Here are the electronic permittivity, volume per atom, minimum direct gap and static permittivity of 13 crystals that contain selenium. None of these values is taken from experiment: each comes from my own PBEsol calculation in VASP 6.6.1.

| crystal | structure | electronic relative permittivity | volume per atom (Å³) | minimum direct gap (eV) | static relative permittivity |
|---|---|---|---|---|---|
| Ga2Se2S | Imm2 | 7.49 | 23.46 | 1.3 | 11.14 |
| Be4Se3O | P-43m | 6.18 | 13.93 | 1.5 | 9.74 |
| SiSe2 | P3_121 | 8.33 | 24.75 | 1.6 | 11.42 |
| SiSe2 | P3_221 | 8.36 | 24.75 | 1.6 | 11.44 |
| Zn3BeSe4 | P3m1 | 6.88 | 21.06 | 1.7 | 9.40 |
| MgPbSeS | P3m1 | 6.30 | 30.08 | 1.7 | 9.87 |
| Mg5CdSe6 | P3m1 | 5.11 | 26.50 | 1.7 | 7.76 |
| Mg2TeSe | P-4m2 | 5.24 | 29.59 | 1.9 | 7.70 |
| ZrHfSe2S2 | C2 | 6.05 | 30.10 | 1.9 | 8.40 |
| Mg3Te2Se | I-4m2 | 5.40 | 30.80 | 2.1 | 7.84 |
| MgAlGaSe4 | I-4 | 6.22 | 25.02 | 2.2 | 8.96 |
| Mg2SeS | Pmn2_1 | 4.45 | 24.24 | 2.7 | 7.09 |
| CaSe | rock salt | 5.84 | 25.36 | 2.8 | 11.97 |

Crystals with a higher electronic permittivity mostly have a higher static permittivity as well. The tendency does not hold for Zn3BeSe4 and CaSe: although the electronic permittivity of Zn3BeSe4 (6.88) is higher than that of CaSe (5.84), the static permittivity of Zn3BeSe4 (9.40) is lower than that of CaSe (11.97). Averaged over the 6 crystals that contain magnesium, the electronic permittivity is 5.45. The remaining crystals average 7.02.